Table of elastic constant C44, formation energy and mean nearest-neighbour distance for crystals that contain yttrium

Listed below are the calculated elastic constant C44, formation energy and mean nearest-neighbour distance of 14 crystals that contain yttrium. The calculations were done with MACE-MPA-0 in MACE 0.3.16.

```
crystal        structure  C44 (GPa)  formation energy (eV/atom)  mean nearest-neighbour distance (Å)
Y2PBr3            P4/mmm      10.86                      −1.602                               2.8173
Y2PdO4            I4/mmm      15.93                      −2.697                               2.1573
YPbPSe            P4/mmm      21.28                      −0.962                               2.9646
Y4P2O3             P-6m2      25.72                      −2.444                               2.4405
YAl2         cubic Laves      52.07                      −0.532                               2.9456
LuYO3               R-3c      54.99                      −3.616                               2.1823
La5YO9                R3      56.61                      −3.596                               2.3829
LaY2ScO6              R3      59.35                      −3.629                               2.1968
Y3Sc2In3O12           R3      62.68                      −2.927                               2.1454
La2Lu2Y2O9          P3m1      63.92                      −3.621                               2.3045
Y2O3                Ia-3      68.34                      −3.713                               2.2742
YAl2InO6             R32      86.47                      −2.881                               1.9679
Y2ScAlO6          P4/mmm      87.53                      −3.235                               2.0489
YScAl2O6          P4/mmm     103.10                      −3.171                               1.9798
```

The highest elastic constant C44 in the table belongs to YScAl2O6, with 103.10 GPa, and the lowest elastic constant C44 to Y2PBr3, with 10.86 GPa. In most cases, a higher elastic constant C44 goes together with a smaller mean nearest-neighbour distance.

A comparison of La5YO9 with Y2PdO4 runs against this tendency: La5YO9 has a higher elastic constant C44 (56.61 GPa against 15.93 GPa), and yet its mean nearest-neighbour distance, 2.3829 Å, is larger than the 2.1573 Å of Y2PdO4. For the 3 crystals that contain phosphorus, the mean elastic constant C44 comes to 19.29 GPa. The other crystals give a mean of 64.64 GPa.